We begin with a table of 14 crystals of space group P6_3/mmc and their mean nearest-neighbour distance and formation energy. The values come from calculations with MACE-MPA-0+D3(BJ), carried out in MACE. The mean atomic mass in the table is not a result of the calculations. It follows directly from the formula.

```
crystal  mean nearest-neighbour distance (Å)  mean atomic mass (u)  formation energy (eV/atom)
InTe                                  2.8140                 121.2                      −0.268
Na3Sb                                 3.0467                  47.7                      −0.441
AgCl                                  2.6007                  71.7                      −0.513
MoSe2                                 2.5337                  84.6                      −0.702
Ag2CO3                                1.7103                  46.0                      −0.793
MoS2                                  2.4087                  53.4                      −0.991
KLiO2                                 2.0415                  19.5                      −1.138
RbZnCl3                               2.6714                  51.4                      −1.689
Na2CO3                                1.6966                  17.7                      −1.927
ScN                                   2.1352                  29.5                      −1.986
LiNbO2                                2.1419                  33.0                      −2.483
ScGaO3                                1.9775                  32.5                      −2.921
YAlO3                                 1.9363                  32.8                      −3.461
ScAlO3                                1.9161                  24.0                      −3.499
```

Crystals with a higher formation energy tend to have a higher mean atomic mass as well. We should not read too much into this tendency. For KLiO2 the formation energy is −1.138 eV/atom and for LiNbO2 it is −2.483 eV/atom, so KLiO2 has the higher formation energy. Its mean atomic mass, however, is lower, at 19.5 u against 33.0 u.